Minimum direct gaps for a set of crystals that contain zirconium

For this exercise we took 14 crystals that contain zirconium and calculated their minimum direct gaps with PBE0@PBE, using GPAW. The results are in the table. Before these calculations, the crystal structures had been relaxed with PBE. The mean atomic mass depended only on the formula, so it was not part of the calculated results. These results did not show whether each of the crystals can be made in practice, and some of them exist only on paper.

```json
[
  {"crystal": "Zr3HfC4 (P-43m)", "minimum direct gap (eV)": 1.1, "mean atomic mass (u)": 62.53},
  {"crystal": "Sr2Zr2S3O3 (Pmmm)", "minimum direct gap (eV)": 3.0, "mean atomic mass (u)": 50.19},
  {"crystal": "Zr3Ge3N8 (R3)", "minimum direct gap (eV)": 3.1, "mean atomic mass (u)": 43.12},
  {"crystal": "ZrSi5N8 (R-3m)", "minimum direct gap (eV)": 3.7, "mean atomic mass (u)": 24.55},
  {"crystal": "Ba3ZrSn2O9 (P4/mmm)", "minimum direct gap (eV)": 3.8, "mean atomic mass (u)": 58.98},
  {"crystal": "ZrSi5N8 (I-4)", "minimum direct gap (eV)": 5.3, "mean atomic mass (u)": 24.55},
  {"crystal": "BaSrZr2O6 (Cmmm)", "minimum direct gap (eV)": 5.9, "mean atomic mass (u)": 50.34},
  {"crystal": "NaYZr2O6 (Amm2)", "minimum direct gap (eV)": 6.2, "mean atomic mass (u)": 39.03},
  {"crystal": "BaCaZr2O6 (P4/mmm)", "minimum direct gap (eV)": 6.2, "mean atomic mass (u)": 45.59},
  {"crystal": "ZrO2 (P4_2/mnm)", "minimum direct gap (eV)": 6.3, "mean atomic mass (u)": 41.07},
  {"crystal": "ZrHf3O8 (Cmmm)", "minimum direct gap (eV)": 6.4, "mean atomic mass (u)": 62.89},
  {"crystal": "NaLaZr2O6 (I-42m)", "minimum direct gap (eV)": 6.4, "mean atomic mass (u)": 44.03},
  {"crystal": "ZrO2 (Pca2_1)", "minimum direct gap (eV)": 6.8, "mean atomic mass (u)": 41.07},
  {"crystal": "ZrHfO4 (P-4m2)", "minimum direct gap (eV)": 7.1, "mean atomic mass (u)": 55.62}
]
```

We also compared the minimum direct gap with the mean atomic mass, but in this table the two showed no clear relation.